The values in the table were not taken from experiment but calculated with PBE in VASP: they gave the substitution energy and maximum gap near the Fermi level of 9 point defects in crystals that contain aluminium.

```json
[
  {"crystal": "Ga3AlN4", "crystal structure": "P3m1", "defect": "O-doped, cell of 32 atoms", "substitution energy (eV)": -0.774, "max. gap near the Fermi level (eV)": 1.8},
  {"crystal": "AlGaInP3", "crystal structure": "Imm2", "defect": "Se-doped, cell of 30 atoms", "substitution energy (eV)": 0.590, "max. gap near the Fermi level (eV)": 1.2},
  {"crystal": "CsAlH4", "crystal structure": "Pnma", "defect": "Co-doped, cell of 24 atoms", "substitution energy (eV)": 0.772, "max. gap near the Fermi level (eV)": 2.3},
  {"crystal": "Al3BN4", "crystal structure": "Cmc2_1", "defect": "Si-doped, cell of 64 atoms", "substitution energy (eV)": 0.912, "max. gap near the Fermi level (eV)": 3.6},
  {"crystal": "Al2TeSe", "crystal structure": "–", "defect": "Hg-doped, sheet, cell of 36 atoms", "substitution energy (eV)": 1.031, "max. gap near the Fermi level (eV)": 1.4},
  {"crystal": "AlGaO3", "crystal structure": "R3c", "defect": "In-doped, cell of 40 atoms", "substitution energy (eV)": 1.259, "max. gap near the Fermi level (eV)": 3.4},
  {"crystal": "Al5As3P2", "crystal structure": "R3m", "defect": "Te-doped, cell of 30 atoms", "substitution energy (eV)": 1.333, "max. gap near the Fermi level (eV)": 1.3},
  {"crystal": "Al2GaInAsP3", "crystal structure": "Cm", "defect": "Cd-doped, cell of 48 atoms", "substitution energy (eV)": 1.844, "max. gap near the Fermi level (eV)": 1.0},
  {"crystal": "AlInO3", "crystal structure": "R3c", "defect": "Si-doped, cell of 40 atoms", "substitution energy (eV)": 2.427, "max. gap near the Fermi level (eV)": 2.1}
]
```

Knowing the maximum gap near the Fermi level of a crystal in this set did not tell us much about its substitution energy.

The defects were neutral, and their energies were for atoms exchanged with the pure elements.